Computed values for crystals of two elements: density of states at the Fermi level and Fermi velocity

For 6 crystals of two elements, the density of states at the Fermi level and Fermi velocity were calculated with PBE using PySCF, and the results are collected in the following table. All structures had first been relaxed using PBEsol, and these calculations start from the relaxed geometries.

| crystal | DOS at the Fermi level (states/eV per atom) | mean Fermi velocity (×10⁵ m/s) |
|---|---|---|
| ScNi (CsCl type) | 0.7 | 6.075 |
| MnNi (CsCl type) | 0.8 | 3.499 |
| FeNi (CsCl type) | 1.4 | 3.017 |
| CrNi (CsCl type) | 2.5 | 1.962 |
| TaSi2 (I4/mmm) | 0.3 | 7.782 |
| NiRu (CsCl type) | 1.1 | 4.338 |

A higher Fermi velocity usually goes together with a lower density of states at the Fermi level in this table. Not every pair follows this rule. With 4.338 ×10⁵ m/s against 3.499 ×10⁵ m/s, NiRu has a higher Fermi velocity than MnNi, but its density of states at the Fermi level is higher: 1.1 states/eV per atom compared with 0.8 states/eV per atom. Of all the entries, CrNi shows the lowest Fermi velocity and TaSi2 the highest, with values of 1.962 ×10⁵ m/s and 7.782 ×10⁵ m/s respectively.